We calculated the defect formation energy, outward shift of the neighbours and maximum shift of a host atom of 7 magnesium vacancies in crystals that contain oxygen at the SevenNet-l3i5 level with SevenNet 0.13.0. The values are listed in the table below.

```
crystal    crystal structure                                      defect  defect formation energy (eV)  mean outward shift of neighbours (Å)  max. shift of a host atom (Å)
Mg2BiO4               spinel                Mg vacancy, cell of 27 atoms                          6.66                                 0.201                           0.30
MgCd2O3                P-3m1                Mg vacancy, cell of 23 atoms                          6.96                                 0.175                           0.18
Mg3ZnO4                 Cmmm  Mg vacancy (site 1 of 2), cell of 31 atoms                          7.11                                 0.128                           0.14
MgCdSn2O6                 R3                Mg vacancy, cell of 39 atoms                          7.75                                 0.118                           0.16
MgZnO2                    Cm  Mg vacancy (site 1 of 3), cell of 35 atoms                          7.88                                 0.309                           0.60
MgGeO3                   R-3                Mg vacancy, cell of 39 atoms                          7.93                                 0.081                           0.17
MgScGaO4                Imma                Mg vacancy, cell of 27 atoms                          8.05                                 0.157                           0.18
```

Across the table, the maximum shift of a host atom is largest for the Mg vacancy in MgZnO2 (0.60 Å) and smallest for the Mg vacancy in Mg3ZnO4 (0.14 Å). Crystals with a larger maximum shift of a host atom generally also have a larger outward shift of the neighbours, although the trend is not without exceptions. The trend does not hold for the Mg vacancy in MgGeO3 and the Mg vacancy in Mg3ZnO4. The maximum shift of a host atom is larger for the Mg vacancy in MgGeO3 (0.17 Å) than for the Mg vacancy in Mg3ZnO4 (0.14 Å), but the outward shift of the neighbours of the Mg vacancy in MgGeO3, 0.081 Å, is smaller than the 0.128 Å of the Mg vacancy in Mg3ZnO4.